Debye temperature and Young's modulus for a set of crystals of space group P3m1

Here are 10 crystals of space group P3m1 with their Debye temperature and Young's modulus. None of these numbers were measured. They come from PET-OMat-S calculations run in UPET 0.3.1. Unlike the other values, the mean atomic mass is fixed by the formula alone.

```
crystal,elastic Debye temperature (K),mean atomic mass (u),Young's modulus (GPa)
AlIn2P2N,344.0,55.43,92.85
Si5Pb,341.1,57.94,90.72
NiPd2PtSi2,305.8,87.13,133.65
Ga6Sb3As2P,277.1,80.37,78.62
Mg4ZnHgAs4,233.6,66.29,51.83
ZnCdHgS3,223.9,79.09,54.35
Mg3Hg3SeS5,212.3,76.16,46.53
ZnCd2Hg3Te6,152.2,138.13,38.22
Zn2HgTe2Se,137.9,110.92,27.67
In2Ni2Bi,131.9,111.20,29.62
```

As a rule, the Young's modulus goes up with the Debye temperature. It is a tendency, not a law. The tendency does not hold for AlIn2P2N and NiPd2PtSi2. With 344.0 K against 305.8 K, AlIn2P2N has the higher Debye temperature, but with 92.85 GPa against 133.65 GPa, its Young's modulus is lower. At the top for Debye temperature stands AlIn2P2N, with 344.0 K. At the bottom stands In2Ni2Bi, with 131.9 K.